## Calculated band gap and minimum optical phonon frequency for crystals that contain aluminium

Here we report the band gap and minimum optical phonon frequency for 16 crystals that contain aluminium, all calculated with PBEsol using VASP.

| crystal | band gap (eV) | min. optical phonon at Γ (cm⁻¹) |
|---|---|---|
| AlCuAg (P3m1) | 0.0 | 82.46 |
| Al2InN3 (P6_3mc) | 1.3 | 57.37 |
| La2Al2InSb (Imm2) | 0.0 | −41.87 |
| AlSb (R-3m) | 0.0 | 60.54 |
| Li2AlRh (F-43m) | 0.0 | 235.23 |
| Al5Co (R-3c) | 0.0 | −90.52 |
| BaAl2 (P4/nmm) | 0.0 | 79.60 |
| AlGaCu2S4 (I-42m) | 0.9 | 88.34 |
| InAlSb2 (C222) | 0.0 | 16.41 |
| AlPt (P4/mmm) | 0.0 | 224.13 |
| Al3Rh (R-3m) | 0.0 | 111.79 |
| AlGaInN3 (C2/m) | 1.4 | 111.81 |
| Al2O3 (P-3m1) | 4.6 | 113.07 |
| ScAl2GaO6 (Imm2) | 2.6 | 56.50 |
| AlIn4Sb3As2 (Cm) | 0.0 | 36.22 |
| AlInS3 (R-3) | 1.5 | 74.29 |

The band gap varies without any clear dependence on the minimum optical phonon frequency. Nearly equal minimum optical phonon frequencies (111.79 cm⁻¹ for Al3Rh, 113.07 cm⁻¹ for Al2O3) go with clearly different band gaps (0.0 eV and 4.6 eV).

The minimum optical phonon frequency ranges from −90.52 cm⁻¹ for Al5Co to 235.23 cm⁻¹ for Li2AlRh. The 4 crystals that contain antimony have a mean minimum optical phonon frequency of 17.82 cm⁻¹. The others average 95.34 cm⁻¹.

In the table of phonon frequencies, the minus sign denotes an imaginary frequency. A structure with an imaginary frequency is not stable as it stands. These results describe crystals that may or may not be made in practice, and some of them exist only on paper.